Calculated electronic permittivity, minimum direct gap and birefringence for crystals that contain oxygen

This brief covers 7 crystals that contain oxygen. The electronic permittivity, minimum direct gap and birefringence in the table come from my PBE calculations in the unnamed code. Structures had been relaxed with PBEsol prior to these runs.

```json
[
  {"crystal": "MgGeO3", "structure": "R-3", "electronic relative permittivity": 3.6, "minimum direct gap (eV)": 4.1, "birefringence, extraordinary less ordinary index": -0.0910},
  {"crystal": "MgSnO3", "structure": "R-3", "electronic relative permittivity": 3.9, "minimum direct gap (eV)": 3.0, "birefringence, extraordinary less ordinary index": -0.0972},
  {"crystal": "HfO2", "structure": "I4_1/amd", "electronic relative permittivity": 4.1, "minimum direct gap (eV)": 4.7, "birefringence, extraordinary less ordinary index": -0.0262},
  {"crystal": "ZrO2", "structure": "I4_1/amd", "electronic relative permittivity": 4.4, "minimum direct gap (eV)": 4.2, "birefringence, extraordinary less ordinary index": -0.0480},
  {"crystal": "MgTiO3", "structure": "R-3", "electronic relative permittivity": 4.7, "minimum direct gap (eV)": 3.7, "birefringence, extraordinary less ordinary index": -0.2939},
  {"crystal": "La2O3", "structure": "P-3m1", "electronic relative permittivity": 4.8, "minimum direct gap (eV)": 4.0, "birefringence, extraordinary less ordinary index": -0.0182},
  {"crystal": "TiO2", "structure": "I4_1/amd", "electronic relative permittivity": 6.6, "minimum direct gap (eV)": 2.5, "birefringence, extraordinary less ordinary index": -0.1112}
]
```

The birefringence and the minimum direct gap tend to rise together in this table. Compare La2O3 with ZrO2: La2O3 has the higher birefringence (-0.0182 versus -0.0480), but a minimum direct gap (4.0 eV) that is smaller than that of ZrO2 (4.2 eV).

Down the group, the minimum direct gap grows step by step: TiO2 2.5 eV, ZrO2 4.2 eV, HfO2 4.7 eV. The largest minimum direct gap in the table belongs to HfO2, at 4.7 eV, and the smallest to TiO2, at 2.5 eV.